# Table: minimum direct gap and mean nearest-neighbour distance for films that contain germanium

We ran PBE calculations in GPAW on 9 films that contain germanium and collected their minimum direct gap and mean nearest-neighbour distance in the table below.

```
crystal	crystal structure	film	minimum direct gap (eV)	mean nearest-neighbour distance (Å)
GeO2(0001)	P3_121	5.8 Å	1.9	1.729
Si2GeSnC2(11-20)	P3m1	3.5 Å	0.9	1.936
NaGeN(11-20)	P6_3mc	4.7 Å	1.3	2.027
Si2GeC(11-20)	P3m1	7.0 Å	0.2	2.059
Cs2GeF6(110)	Fm-3m	6.5 Å	6.0	2.114
GeSe2(110)	I-42d	8.6 Å	1.5	2.318
AuGe2SbTe5(11-20)	P3m1	4.2 Å	0.4	2.722
GeTe(11-20)	R3m	10.5 Å	0.7	2.733
CsGeBr3(11-20)	R3m	4.0 Å	2.9	2.763
```

The mean nearest-neighbour distance ranges from 1.729 Å for GeO2(0001) up to 2.763 Å for CsGeBr3(11-20). Knowing the minimum direct gap of a crystal here does not tell you much about its mean nearest-neighbour distance.